The following table gives the effective hole mass and band gap of 17 crystals of three elements, as calculated with PBE in CP2K. The crystal structures had been relaxed beforehand with PBEsol. Values of the mean atomic mass were taken from the chemical formula and did not come from the calculations. As is usual for PBE, the calculated band gaps were expected to lie below measured values.

```
crystal             hole mass (mₑ)  band gap (eV)  mean atomic mass (u)
Na5Li3F8 (I4/mmm)             2.42           6.89                  18.0
Li8HfO6 (R-3)                 1.26           5.61                  22.0
Hf3SiO8 (I-42m)               2.04           4.68                  57.6
LaY3O6 (R3)                   1.77           4.32                  50.2
K3IBr2 (I4/mmm)               1.17           4.07                  67.3
YTaO4 (P2/c)                  1.90           4.06                  55.6
SnSiO4 (P321)                 1.49           2.31                  35.1
TaNO (P2_1/c)                 1.22           1.97                  70.3
Hf2N2O (Cm)                   1.28           1.95                  80.2
SrAg2O2 (I4_1/amd)            0.51           1.53                  67.1
Zn2CdS3 (P3m1)                0.48           1.48                  56.6
HfSi4C5 (R3m)                 0.78           1.14                  35.1
Zr3GeO8 (P-4m2)               1.24           1.07                  39.5
CdGeP2 (I-42d)                0.16           0.90                  61.7
B3Sb2As (Imm2)                0.22           0.73                  58.5
Cs3Bi7Se12 (Cm)               0.30           0.60                 127.7
Al3P2N (Imm2)                 0.51           0.35                  26.2
```

The effective hole mass was largest for Na5Li3F8, at 2.42 mₑ, and smallest for CdGeP2, at 0.16 mₑ. On the whole, the band gap increased with the effective hole mass, so that crystals with a larger effective hole mass mostly had a larger band gap. An exception to this tendency was YTaO4: its effective hole mass was larger than that of Li8HfO6 (1.90 mₑ against 1.26 mₑ), yet its band gap was smaller (4.06 eV against 5.61 eV). For Li8HfO6 and Zr3GeO8, the effective hole mass nearly coincided (1.26 mₑ against 1.24 mₑ), but the band gap did not (5.61 eV against 1.07 eV).